# Calculated maximum atomic spin moment and density of states near the Fermi level for crystals of space group P4mm

For 17 crystals of space group P4mm, the maximum atomic spin moment and density of states near the Fermi level given here were computed with PBEsol, using FLEUR. Structural relaxation was done separately, with PBE, prior to the calculations reported here. No calculation lies behind the mean atomic mass, which is determined by the composition given in the formula. Calculations of this kind do not show whether all of these crystals can actually be made, and some of them exist only on paper.

| crystal | mean atomic mass (u) | max. spin moment of an atom (μB) | DOS within 0.2 eV of the Fermi level (states/eV per atom) |
|---|---|---|---|
| FeCoNiPd | 69.97 | 2.8 | 1.0 |
| CoNi2Pt | 92.85 | 1.9 | 1.3 |
| TiCo2Pd | 68.04 | 1.9 | 1.1 |
| FeCoNiPt | 92.14 | 2.8 | 0.9 |
| Mn3Co3Pt2 | 91.47 | 3.4 | 1.0 |
| VSi2BiS2 | 63.37 | 0.8 | 0.5 |
| MnNi3Pt3Ru | 114.67 | 3.5 | 1.4 |
| MnAl4CoNi4 | 45.66 | 3.1 | 0.5 |
| Ni2PdPt | 104.72 | 0.8 | 1.5 |
| Co2Cu4PdPt | 84.19 | 1.8 | 0.8 |
| Mn2Pb2AsP | 105.03 | 2.8 | 0.7 |
| Fe2CoNi | 57.33 | 2.5 | 1.0 |
| FeCo2Ni | 58.10 | 2.6 | 0.9 |
| FeCo2Pd | 70.03 | 2.8 | 0.9 |
| FeNi4Pd2Pt | 87.32 | 3.0 | 1.2 |
| TiTaCoRu | 97.20 | 1.2 | 0.8 |
| Ti3CoRuMo | 66.59 | 0.4 | 0.8 |

Across these crystals, knowing the density of states near the Fermi level says little about the maximum atomic spin moment. The largest maximum atomic spin moment in the set belongs to MnNi3Pt3Ru (3.5 μB), and the smallest belongs to Ti3CoRuMo (0.4 μB).